### Density and volume per atom of crystals of the NiAs type

This entry holds the density and volume per atom of 15 crystals of the NiAs type, as calculated with PET-OMAD-S in UPET. The mean atomic mass column comes from the formulas, not from the calculations.

| crystal | mean atomic mass (u) | density (g/cm³) | volume per atom (Å³) |
|---|---|---|---|
| CrN | 33 | 7.037 | 7.787 |
| TiSi | 38 | 4.317 | 14.608 |
| LiAs | 41 | 4.264 | 15.941 |
| CoS | 45 | 6.370 | 11.861 |
| SiGe | 50 | 4.755 | 17.585 |
| YN | 51 | 5.837 | 14.639 |
| ZrSi | 60 | 4.973 | 19.919 |
| TiGe | 60 | 5.758 | 17.373 |
| CdO | 64 | 8.079 | 13.198 |
| ZnSe | 72 | 6.475 | 18.510 |
| AlSb | 74 | 5.353 | 23.069 |
| TiSn | 83 | 6.468 | 21.383 |
| CoSb | 90 | 9.226 | 16.261 |
| TaAs | 128 | 12.428 | 17.094 |
| LuTe | 151 | 9.473 | 26.520 |

LuTe has the largest volume per atom here, at 26.520 Å³, and CrN the smallest, at 7.787 Å³. Broadly, a higher mean atomic mass comes with a larger volume per atom in this table, although the pattern is not strict. Compare CoSb and ZrSi: mean atomic mass 90 u and 60 u, volume per atom 16.261 Å³ and 19.919 Å³. Here the crystal with the higher mean atomic mass has the smaller volume per atom, against the trend. Down the group the volume per atom increases step by step: TiSi 14.608 Å³, TiGe 17.373 Å³, TiSn 21.383 Å³.